Calculated change in volume per atom, distance to the site's neighbours and gap between filled and empty levels of point defects in crystals that contain oxygen

The table lists the change in volume per atom, distance to the site's neighbours and gap between filled and empty levels of 6 point defects in crystals that contain oxygen, calculated with HSE06 in the unnamed code.

```
crystal  crystal structure                      defect  change in volume (%)  mean distance to neighbours (Å)  gap between filled and empty levels (eV)
Ge2N2O              Cmc2_1                     4.17% P                   1.2                             2.23                                       4.1
LiO               P6_3/mmc  Na-doped, cell of 72 atoms                   1.7                             2.25                                       4.6
NbInO4                P2/c  Ge-doped, cell of 24 atoms                  −2.4                             2.05                                       0.0
Al2O3                 R-3c  Bi-doped, cell of 70 atoms                   3.1                             2.25                                       5.6
SiO2                 I-42d                      25% Li                  24.8                             1.91                                       0.0
YTaO4                 P2/c                    6.25% Se                  13.5                             2.48                                       4.5
```

In general, the distance to the site's neighbours is larger where the gap between filled and empty levels is larger. An exception is Bi-doped Al2O3: its gap between filled and empty levels is larger than that of YTaO4 with 6.25% Se (5.6 eV against 4.5 eV), yet its distance to the site's neighbours is smaller (2.25 Å against 2.48 Å).